Calculations with PBEsol in Quantum ESPRESSO provided the electron affinity and ionisation energy of the 7 films that contain antimony listed here.

| crystal | crystal structure | film | electron affinity (eV) | ionisation energy (eV) |
|---|---|---|---|---|
| GaIn2Sb3(11-20) | P3m1 | 6.8 Å | 4.537 | 4.6 |
| InBSb2(11-20) | P3m1 | 4.0 Å | 4.301 | 4.9 |
| GaSb(110) | – | 9 Å, Sb at the surface | 4.047 | 4.5 |
| Al4GaSb4P(11-20) | R3m | 6.4 Å | 4.964 | 5.0 |
| Ga5Sb3As2(11-20) | R3m | 6.3 Å | 4.710 | 4.8 |
| SrHfBiSb(11-20) | R3m | 4.3 Å | 3.468 | 4.2 |
| Al2GaInSb4(11-20) | R3m | 11.0 Å | 4.227 | 4.7 |

The electron affinity and the ionisation energy tend to rise together: a larger electron affinity usually comes with a higher ionisation energy. GaIn2Sb3(11-20) and InBSb2(11-20) run against this tendency. The electron affinity is 4.537 eV for GaIn2Sb3(11-20) and 4.301 eV for InBSb2(11-20), but the ionisation energy of GaIn2Sb3(11-20), 4.6 eV, is lower than that of InBSb2(11-20), 4.9 eV. In this set, SrHfBiSb(11-20) has the lowest ionisation energy, 4.2 eV, and Al4GaSb4P(11-20) the highest, 5.0 eV.